**Volume per atom and formation energy across crystals of space group R-3m that contain oxygen**

Here are 15 crystals of space group R-3m that contain oxygen with their volume per atom and formation energy. The values come from MACE-MPA-0+D3(BJ) calculations run in MACE 0.3.16.

```
crystal,volume per atom (Å³),formation energy (eV/atom)
LuAl2CNO,11.641,-1.770
Mg2Pt3O8,11.714,-1.350
Sn4BiSb3O14,13.430,-1.668
Ca3P2O8,11.539,-3.136
AlGaAg2O4,11.715,-1.771
ZrTiO4,10.249,-3.242
Cu3AgO2,13.920,-0.353
Cs2CdSeSO6,18.605,-1.613
SrCaO2,15.373,-3.092
Zn2GaIn3O8,12.371,-1.769
Na3AgO2,19.616,-0.954
ZrHfO4,10.989,-3.637
AlGaCu2O4,10.589,-1.849
AlGaAu2O4,11.737,-1.676
ScZn2Ga3O8,11.002,-2.249
```

Of all the crystals listed, Cu3AgO2 has the highest formation energy and ZrHfO4 the lowest formation energy: -0.353 eV/atom and -3.637 eV/atom, respectively. Crystals with a higher formation energy mostly have a larger volume per atom as well, though not in every case.

Mg2Pt3O8 and SrCaO2 go against it. The formation energy of Mg2Pt3O8 is higher than that of SrCaO2 (-1.350 eV/atom and -3.092 eV/atom), but the volume per atom of Mg2Pt3O8 is smaller: 11.714 Å³ compared with 15.373 Å³. Compare Ca3P2O8 (formation energy -3.136 eV/atom, volume per atom 11.539 Å³) with SrCaO2 (formation energy -3.092 eV/atom, volume per atom 15.373 Å³): close in the first, clearly apart in the second. For AlGaCu2O4 -1.849 eV/atom, AlGaAg2O4 -1.771 eV/atom, AlGaAu2O4 -1.676 eV/atom, where only one element is replaced by the next one down its group, the formation energy increases steadily.